### Substitution energy, maximum atomic spin moment and maximum gap near the Fermi level across gallium-doped crystals that contain nitrogen

For 6 gallium-doped crystals that contain nitrogen, the substitution energy, maximum atomic spin moment and maximum gap near the Fermi level were computed at the PBE level with VASP. The table gives the results.

| crystal | crystal structure | defect | substitution energy (eV) | max. spin moment of an atom (μB) | max. gap near the Fermi level (eV) |
|---|---|---|---|---|---|
| Ge3N4 | I-43d | Ga-doped, cell of 28 atoms | 0.5 | 0.067 | 1.48 |
| Si3N4 | I-43d | Ga-doped, cell of 28 atoms | 3.0 | 0.072 | 3.88 |
| Mg2SiSnN4 | I-4 | Ga-doped, cell of 32 atoms | 0.6 | 0.072 | 2.10 |
| Mg4Si3SnN8 | C2 | Ga-doped, cell of 32 atoms | 3.6 | 0.101 | 2.49 |
| SiGeN2O | Cm | Ga-doped, cell of 30 atoms | 4.0 | 0.162 | 3.09 |
| Si3Ge2SnN8 | C2 | Ga-doped, cell of 28 atoms | 3.0 | 0.166 | 1.87 |

The maximum atomic spin moment is largest for Ga-doped Si3Ge2SnN8 at 0.166 μB and smallest for Ga-doped Ge3N4 at 0.067 μB. In most pairs of crystals, the one with the higher substitution energy also has the larger maximum atomic spin moment. Ga-doped Mg4Si3SnN8 and Ga-doped Si3Ge2SnN8 go against this tendency. Ga-doped Mg4Si3SnN8 has the higher substitution energy (3.6 eV against 3.0 eV), yet its maximum atomic spin moment, 0.101 μB, is smaller than that of Ga-doped Si3Ge2SnN8, 0.166 μB. The 3 crystals that contain germanium have a mean maximum atomic spin moment of 0.132 μB, the others one of 0.082 μB.

All defects are treated as neutral. Their energies refer to exchange of atoms with the pure elements.